Computed effective hole mass and band gap for crystals of space group I-4

Using PBE in SIESTA 5.4.2, effective hole mass and band gap were calculated for 9 crystals of space group I-4, and the table gives the results. All structures come from an earlier relaxation with PBEsol, a different method. The mean atomic mass is not a result of the calculations but follows directly from the formula.

| crystal | mean atomic mass (u) | hole mass (mₑ) | band gap (eV) |
|---|---|---|---|
| Si9Ge | 32.5 | 0.2 | 0.6 |
| InCdSbS4 | 68.2 | 0.7 | 0.9 |
| AlCdSbS4 | 55.6 | 0.7 | 0.9 |
| GaCdSbS4 | 61.7 | 0.8 | 0.8 |
| ScCdSbS4 | 58.2 | 0.9 | 0.9 |
| NaLaW2Se8 | 96.8 | 1.0 | 0.5 |
| YNbSi2O8 | 30.5 | 1.5 | 2.7 |
| YGaIn2N4 | 55.5 | 2.4 | 1.1 |
| ZnCdC4S4N4 | 29.3 | 4.4 | 3.7 |

The mean atomic mass and the band gap tend to move in opposite directions: a crystal whose mean atomic mass is higher usually has a smaller band gap. InCdSbS4 runs against this: its mean atomic mass is higher than that of Si9Ge (68.2 u against 32.5 u), yet its band gap, 0.9 eV, is larger than the 0.6 eV of Si9Ge. ZnCdC4S4N4 shows the largest band gap here (3.7 eV), NaLaW2Se8 the smallest (0.5 eV).